## Crystals that contain silicon: effective hole mass, minimum direct gap, effective electron mass and density

Set: 12 crystals that contain silicon. Quantities: effective hole mass, minimum direct gap, effective electron mass and density. Source: PBEsol calculations in Quantum ESPRESSO 7.5.

```
crystal,structure,hole mass (mₑ),minimum direct gap (eV),electron mass (mₑ),density (g/cm³)
HfSiCO6,P1,2.78,4.741,1.863,4.923
Si3N4,P31c,1.38,4.605,0.692,3.159
MgZnSi2O6,C2/c,4.85,4.220,0.450,3.672
ZrSi4GeN8,F-43m,1.58,3.147,0.303,4.884
Si2GeC3,P6_3mc,0.59,3.146,0.441,4.207
Hf2SiGeO8,Cmm2,2.03,2.760,0.594,7.726
HfSi2GeO8,Cmm2,1.68,2.639,0.428,6.423
ZrSi2GeO8,Cmm2,1.71,2.441,0.496,5.107
SiGe5N8,F-43m,0.69,1.909,0.371,6.168
Cs2SiP2,Ibam,0.73,1.591,0.540,3.704
CaCu2SiTe4,I-42m,0.46,1.170,0.521,5.074
HfSi2C3,P6_3mc,0.47,0.908,0.656,6.230
```

In this set, the effective electron mass does not follow the minimum direct gap. Of all entries, HfSiCO6 shows the largest effective electron mass, 1.863 mₑ. At the other end is ZrSi4GeN8, with 0.303 mₑ.